**Computed change in volume per atom and substitution energy for a set of cadmium-doped crystals**

For 10 cadmium-doped crystals, the change in volume per atom and substitution energy were computed with PET-OMAD-S using UPET 0.3.1, and the results are collected in the following table.

| crystal | crystal structure | defect | change in volume (%) | substitution energy (eV) |
|---|---|---|---|---|
| LiBC | P6_3/mmc | Cd-doped, cell of 54 atoms | 4.004 | 7.721 |
| Al4CuPt | I422 | Cd-doped, cell of 24 atoms | 1.335 | 0.598 |
| ZnGeO3 | R3c | Cd-doped, cell of 40 atoms | 1.319 | 1.181 |
| Al5Ag | C2/m | Cd-doped, cell of 36 atoms | 0.931 | 0.499 |
| Al4Ag3 | I4/mmm | Cd-doped, cell of 35 atoms | 0.925 | 0.337 |
| GaSb | wurtzite | Cd-doped, cell of 36 atoms | 0.879 | 0.569 |
| LaPtSb | half-Heusler | Cd-doped, cell of 24 atoms | 0.258 | 1.506 |
| In3Pd2 | P-3m1 | Cd-doped, cell of 30 atoms | −0.152 | 0.199 |
| CuInS2 | P-4m2 | Cd-doped, cell of 32 atoms | −0.168 | 0.186 |
| Au5Sb | R32 | Cd-doped, cell of 24 atoms | −1.215 | −0.784 |

When the crystals are compared in pairs, the one with the larger change in volume per atom usually also has the higher substitution energy. This does not hold for Cd-doped Al5Ag compared with Cd-doped LaPtSb. With a larger change in volume per atom, 0.931 % versus 0.258 %, Cd-doped Al5Ag nonetheless has a lower substitution energy, 0.499 eV versus 1.506 eV. Of the crystals listed, Cd-doped LiBC has the highest substitution energy, 7.721 eV, and Cd-doped Au5Sb has the lowest substitution energy, −0.784 eV. Energies are given for neutral defects, with the pure elements as reference for the exchanged atoms.